This table holds calculated values of the band gap on the k-point mesh and volume per atom for 14 crystals that contain oxygen, obtained with PBE+U in VASP. Zero stands for any gap under 0.1 eV.

| crystal | structure | gap on the k-point mesh (eV) | volume per atom (Å³) |
|---|---|---|---|
| K2VS2O7 | P2_12_12 | 2.1 | 16.51 |
| Ba3Eu2Nb4O15 | P-3m1 | 0.8 | 14.50 |
| Sr4VMoO8 | Cmmm | 1.0 | 14.27 |
| Ca2V2PbO8 | R3m | 3.3 | 14.08 |
| MnAg8O6 | R-3 | 0.0 | 13.86 |
| Y4MnO7 | C2/m | 1.9 | 13.66 |
| Nb2Mn2PbO9 | Cmc2_1 | 0.0 | 13.57 |
| SrTa2Cr2O9 | Aea2 | 1.6 | 13.43 |
| Rb2Ni2Si2O7 | P-31m | 4.3 | 12.08 |
| MnFeGeO4 | Imma | 1.0 | 11.58 |
| Co2SiO5 | Cmc2_1 | 1.4 | 11.45 |
| CaTmMn2O6 | Pmc2_1 | 0.0 | 11.09 |
| MgV3Mn4O12 | R-3 | 0.0 | 10.62 |
| MnNi2B2O6 | Pnnm | 3.0 | 9.75 |

The volume per atom ranges from 9.75 Å³ for MnNi2B2O6 to 16.51 Å³ for K2VS2O7. We find no clear connection between the volume per atom and the band gap on the k-point mesh of these crystals.